### Values of shear modulus, effective hole mass and mean nearest-neighbour distance calculated for crystals that contain oxygen

The 10 crystals that contain oxygen in the table were treated with WC in SIESTA, and their shear modulus, effective hole mass and mean nearest-neighbour distance are given as calculated.

| crystal | shear modulus (GPa) | hole mass (mₑ) | mean nearest-neighbour distance (Å) |
|---|---|---|---|
| TaNbAl2O8 (Cm) | 78.67 | 2.73 | 1.8686 |
| Sn2SeO3 (R-3m) | 41.99 | 1.88 | 2.2287 |
| LiNbO3 (R3c) | 66.39 | 1.85 | 1.9287 |
| Sr2TiPbO6 (Fm-3m) | 70.52 | 1.19 | 2.1422 |
| Sr3ZrTi2O9 (P-3m1) | 109.60 | 1.15 | 2.1206 |
| MgCdO2 (P-4m2) | 26.17 | 0.57 | 2.0506 |
| MgZn2CdO4 (I-42m) | 30.71 | 0.51 | 2.0062 |
| Cu2O (Pn-3m) | 2.08 | 0.36 | 1.8350 |
| Zn3CdO4 (Amm2) | 26.14 | 0.26 | 1.9749 |
| Zn3CdO4 (P-43m) | 38.98 | 0.25 | 2.0060 |

Ordered by shear modulus, the crystals fall roughly into the same order of effective hole mass. Sr3ZrTi2O9 is an exception: its shear modulus is higher than that of Sn2SeO3 (109.60 GPa against 41.99 GPa), yet its effective hole mass is smaller (1.15 mₑ against 1.88 mₑ).